Calculated mean nearest-neighbour distance and surface energy for films that contain boron

All 8 films that contain boron in the table were run with PET-OMat-S in UPET, and the columns give mean nearest-neighbour distance and surface energy.

```
crystal        crystal structure   film  mean nearest-neighbour distance (Å)  surface energy (J/m²)
Ni2B(101)                 I4/mcm  6.4 Å                                 2.02                   2.27
CrB(001)                    Cmcm  5.8 Å                                 1.93                   3.88
AlB2(11-20)               P6/mmm  6.0 Å                                 1.91                   2.07
CoB(001)                    Pnma  3.9 Å                                 1.87                   2.86
CrB2(10-11)               P6/mmm  9.6 Å                                 1.86                   1.39
LuNi2B2C(100)             I4/mmm  5.1 Å                                 1.82                   2.14
YB6(111)                   Pm-3m  4.7 Å                                 1.78                   1.49
B3PN2(11-20)                P3m1  4.1 Å                                 1.58                   1.04
```

CrB(001) has the highest surface energy here (3.88 J/m²), and B3PN2(11-20) the lowest (1.04 J/m²). By and large, the surface energy is higher for crystals whose mean nearest-neighbour distance is larger. Against the tendency, Ni2B(101) and CrB(001) stand the other way round in surface energy: Ni2B(101) has the larger mean nearest-neighbour distance (2.02 Å vs. 1.93 Å), but a surface energy of 2.27 J/m², which is lower than 3.88 J/m². Take CoB(001) and CrB2(10-11): almost equal in mean nearest-neighbour distance, at 1.87 Å and 1.86 Å, but clearly apart in surface energy, at 2.86 J/m² and 1.39 J/m².